This table gives calculated values of the minimum direct gaps for 10 crystals that contain oxygen. The calculations used PBE as implemented in GPAW. The geometries come from an earlier relaxation with PBEsol. Mean atomic masses are given for reference. They follow from the chemical formulas and are not results of the calculations.

| crystal | structure | mean atomic mass (u) | minimum direct gap (eV) |
|---|---|---|---|
| CsBe2BO3F2 | R32 | 27.5 | 6.220 |
| HfTiSi2O8 | I-4m2 | 34.2 | 2.806 |
| Li3TaNb2O9 | Cm | 35.4 | 3.088 |
| YNbO4 | P2/c | 41.0 | 3.735 |
| WTeO6 | R-3 | 50.9 | 2.228 |
| W2TeO9 | Cmmm | 53.3 | 1.418 |
| ZrHfO4 | P4/mmm | 55.6 | 3.436 |
| ZrHf2SnO8 | P-4m2 | 57.9 | 2.734 |
| ScBiO3 | P6_3/mmc | 60.4 | 1.700 |
| CsGaSO | Pmm2 | 62.7 | 0.467 |

There is a tendency for the minimum direct gap to be smaller where the mean atomic mass is higher. YNbO4 and HfTiSi2O8 go against this tendency. The mean atomic mass of YNbO4 is higher (41.0 u against 34.2 u), while its minimum direct gap is larger: 3.735 eV against 2.806 eV. The minimum direct gap ranges from 0.467 eV for CsGaSO to 6.220 eV for CsBe2BO3F2.